### Computed minimum optical phonon frequency, shear modulus and density of states near the Fermi level of crystals of space group I4/mmm that contain silicon

All 11 crystals of space group I4/mmm that contain silicon in the table were calculated in VASP 6.6.1 with PBEsol, and the minimum optical phonon frequency, shear modulus and density of states near the Fermi level given are the resulting values.

| crystal | min. optical phonon at Γ (cm⁻¹) | shear modulus (GPa) | DOS within 0.2 eV of the Fermi level (states/eV per atom) |
|---|---|---|---|
| SrCd2Si2 | 42 | 28.2 | 0.308 |
| LaRu2Si2 | 124 | 77.9 | 0.440 |
| HfCo2Si2 | 143 | 114.5 | 0.505 |
| LuPd2Si2 | 101 | 52.4 | 0.500 |
| LaCo2Si2 | 156 | 79.3 | 0.766 |
| YCo2Si2 | 177 | 101.2 | 0.560 |
| LaRh2Si2 | 126 | 86.1 | 0.522 |
| SrCu2Si2 | 92 | 61.0 | 0.319 |
| ZrNi2Si2 | 172 | 88.7 | 0.583 |
| ScCo2Si2 | 197 | 96.6 | 0.509 |
| MoSi2 | 278 | 189.7 | 0.085 |

The shear modulus is highest for MoSi2 and lowest for SrCd2Si2, at 189.7 GPa and 28.2 GPa respectively. The minimum optical phonon frequency and the shear modulus go roughly together in this table, in that a higher minimum optical phonon frequency usually comes with a higher shear modulus. This does not hold for ZrNi2Si2 and HfCo2Si2. The minimum optical phonon frequency of ZrNi2Si2 is higher (172 cm⁻¹ against 143 cm⁻¹), but its shear modulus of 88.7 GPa is lower than the 114.5 GPa of HfCo2Si2. The series ScCo2Si2 96.6 GPa, YCo2Si2 101.2 GPa, LaCo2Si2 79.3 GPa changes a single element down a group, but the shear modulus does not move in one direction along it.